The table lists effective hole mass and band gap for 9 crystals that contain sulfur. All values were calculated with SCAN+rVV10 in VASP 6.6.1. The geometry was not relaxed here. That step used r2SCAN beforehand.

| crystal | structure | hole mass (mₑ) | band gap (eV) |
|---|---|---|---|
| Ca2Ag3AuSi2S8 | P2 | 1.16 | 1.47 |
| CaAu2SiS4 | I222 | 0.52 | 1.39 |
| Ca2AgAu3Si2S8 | P2 | 0.52 | 1.23 |
| CaAgAuSiS4 | C2 | 0.45 | 1.02 |
| Zn3Ga3SbAs2S3 | Cm | 0.16 | 0.90 |
| ZnIn4P4S | R3m | 0.21 | 0.88 |
| CaAg2SiS4 | I222 | 0.39 | 0.82 |
| Zn3Ga3Sb2AsS3 | Cm | 0.14 | 0.48 |
| CuSiAsS | R3m | 0.36 | 0.36 |

At the top of the range is Ca2Ag3AuSi2S8, with the largest effective hole mass: 1.16 mₑ. At the bottom is Zn3Ga3Sb2AsS3, with 0.14 mₑ. There is a tendency here. Crystals with a larger band gap mostly show a larger effective hole mass too. Not every crystal fits. Zn3Ga3SbAs2S3 has a larger band gap than CaAg2SiS4 (0.90 eV against 0.82 eV), but a smaller effective hole mass (0.16 mₑ against 0.39 mₑ). A mean effective hole mass of 0.66 mₑ holds for the 4 crystals that contain gold. The remaining crystals average 0.25 mₑ.